The calculations cover 11 crystals of three elements. They were run with PBE0@PBE in GPAW 26.7.0. The table collects the resulting band gaps. The atomic positions and cells had already been relaxed with PBE. Mean atomic mass needs no calculation of the crystal. The formula fixes it.

```
crystal	band gap (eV)	mean atomic mass (u)
NaBF4 (Cmcm)	10.81	18
BaBe3O4 (P-62c)	6.64	29
NaLuO2 (R-3m)	6.36	57
Cs2BrCl (P4mm)	6.33	95
LiAgF2 (Pmn2_1)	3.77	38
NaAuO2 (C2/m)	3.55	63
SrSnO3 (P4/mbm)	3.53	51
NaNbO2 (P6_3/mmc)	2.82	37
Mg2HgS3 (P6_3mc)	2.73	58
Mg4PI5 (P-62m)	2.68	76
Li7Ag2N3 (R-3m)	2.20	26
```

The band gap and the mean atomic mass show no clear relation in this table. Of all crystals in the table, NaBF4 has the largest band gap, at 10.81 eV. The smallest band gap belongs to Li7Ag2N3, at 2.20 eV.